The band gaps of 14 crystals that contain sulfur were calculated with GPAW 26.7.0 at the LDA level and are collected in the table. The crystal structures had been relaxed beforehand with r2SCAN. The mean atomic mass is not a calculated result but follows from the formula.

| crystal | band gap (eV) | mean atomic mass (u) |
|---|---|---|
| Ge2TeS (P4/mmm) | 0.00 | 76 |
| Cu3SbTe2S2 (C2) | 0.00 | 79 |
| Zn5Hg3SeS7 (P3m1) | 0.17 | 77 |
| Ge3SnS4 (Pmmm) | 0.00 | 58 |
| Zn8Se3S5 (P3m1) | 1.24 | 58 |
| Cu3SbS4 (I-42m) | 0.00 | 55 |
| Zn3CdSeS3 (Amm2) | 0.88 | 60 |
| MgS (rock salt) | 2.58 | 28 |
| Lu2SeS (P4/mmm) | 0.00 | 115 |
| BaPtS3 (P6_3/mmc) | 0.51 | 86 |
| Na12Zn2SeS7 (P3m1) | 1.87 | 32 |
| ZnS (P3m1) | 1.95 | 49 |
| Hg2TeS (R3m) | 0.00 | 140 |
| SnS (Pnma) | 0.90 | 75 |

Crystals with a higher mean atomic mass tend to have a smaller band gap. The tendency does not hold for BaPtS3 against Ge3SnS4: the mean atomic mass is higher for BaPtS3 (86 u against 58 u), whereas its band gap is larger (0.51 eV against 0.00 eV). SnS and Cu3SbS4 go against the tendency too. Although the mean atomic mass of SnS (75 u) is higher than that of Cu3SbS4 (55 u), the band gap of SnS (0.90 eV) is larger than that of Cu3SbS4 (0.00 eV). Splitting the table, the 3 crystals that contain tellurium give a mean band gap of 0.00 eV, the remainder 0.92 eV.

These calculations say nothing about whether every crystal here can be made, and some are known only on paper.